## Results for crystals of space group Cmcm that contain nickel: volume per atom and density

The table lists the volume per atom and density of 8 crystals of space group Cmcm that contain nickel, calculated with PBE in SIESTA. Only the mean atomic mass comes from the formula. It is not an outcome of the calculations.

| crystal | volume per atom (Å³) | mean atomic mass (u) | density (g/cm³) |
|---|---|---|---|
| NiAgAu2Sn2 | 19.81 | 133 | 11.15 |
| NiCuAg | 13.57 | 77 | 9.38 |
| ZrNi | 16.76 | 75 | 7.43 |
| LaNi | 22.99 | 99 | 7.14 |
| NiB | 8.15 | 35 | 7.08 |
| TiNi | 13.82 | 53 | 6.40 |
| CrNiO4 | 11.74 | 29 | 4.12 |
| NaVNiO4 | 11.81 | 28 | 3.95 |

The largest volume per atom in the table belongs to LaNi, the smallest volume per atom to NiB. On the whole, a higher mean atomic mass goes with a larger volume per atom. The tendency does not hold for NiB and NaVNiO4. Although NiB has a higher mean atomic mass (35 u, compared with 28 u), its volume per atom is smaller: 8.15 Å³ against 11.81 Å³.